Computed longitudinal speed of sound and formation energy for crystals that contain scandium

The table lists longitudinal speed of sound and formation energy for 13 crystals that contain scandium. We compute all values with SevenNet-l3i5 in SevenNet 0.13.0. These calculations do not show whether all of these crystals can be made, and some exist only on paper.

| crystal | structure | longitudinal speed of sound (km/s) | formation energy (eV/atom) |
|---|---|---|---|
| CaSc2HfO6 | R3 | 6.8 | -3.4396 |
| LuScTi2O7 | C2/m | 6.4 | -3.3455 |
| YScAl2O6 | R3 | 8.1 | -3.1463 |
| MgSc2ZnAl2O8 | Imm2 | 8.2 | -2.9013 |
| MgScGaO4 | R3m | 7.5 | -2.6837 |
| Sc3AlGa4O12 | R3 | 7.6 | -2.5646 |
| ScInO3 | R3c | 6.7 | -2.5238 |
| CuScO2 | R-3m | 6.4 | -2.3752 |
| YSc2N3 | Immm | 8.4 | -1.8271 |
| Sc4AlN5 | I4/mmm | 9.7 | -1.7413 |
| ScAl2Ga2N5 | R3m | 7.8 | -1.0584 |
| Sc5Al2Sb7 | C2/m | 3.8 | -0.6191 |
| Na3Sc3Ga2N6 | P-6 | 6.1 | -0.5773 |

For the longitudinal speed of sound, Sc4AlN5 leads the table with 9.7 km/s, and Sc5Al2Sb7 comes last with 3.8 km/s. We find no clear link between the formation energy and the longitudinal speed of sound for these crystals.